The table lists the formation energies of 9 crystals that contain hafnium, calculated with r2SCAN in the unnamed plane-wave code. No calculation was needed for the mean atomic mass, which followed from the formula.

| crystal | formation energy (eV/atom) | mean atomic mass (u) |
|---|---|---|
| HfNi3 (P6_3/mmc) | -0.501 | 88.64 |
| HfTiWC3 (P3m1) | -0.724 | 74.37 |
| Hf3Co2Si3 (Cmcm) | -0.818 | 92.20 |
| Hf3Ta5N8 (Amm2) | -1.442 | 97.02 |
| Zr2HfS6 (P-3m1) | -1.504 | 61.48 |
| Zr2HfSi3O12 (P2) | -3.209 | 35.40 |
| Hf3NbO8 (P4/mmm) | -3.413 | 63.03 |
| MgSc2HfO6 (P-3m1) | -3.428 | 38.87 |
| HfTiO4 (P-42_1m) | -3.518 | 48.39 |

The highest formation energy in the table belonged to HfNi3 (-0.501 eV/atom), the lowest to HfTiO4 (-3.518 eV/atom). The formation energy mostly rose with the mean atomic mass across the table. Against this, Hf3Ta5N8 had a higher mean atomic mass than HfNi3 (97.02 u and 88.64 u), while its formation energy was lower (-1.442 eV/atom and -0.501 eV/atom). For the 4 entries that contain oxygen, the mean formation energy came to -3.392 eV/atom. For the others it came to -0.998 eV/atom.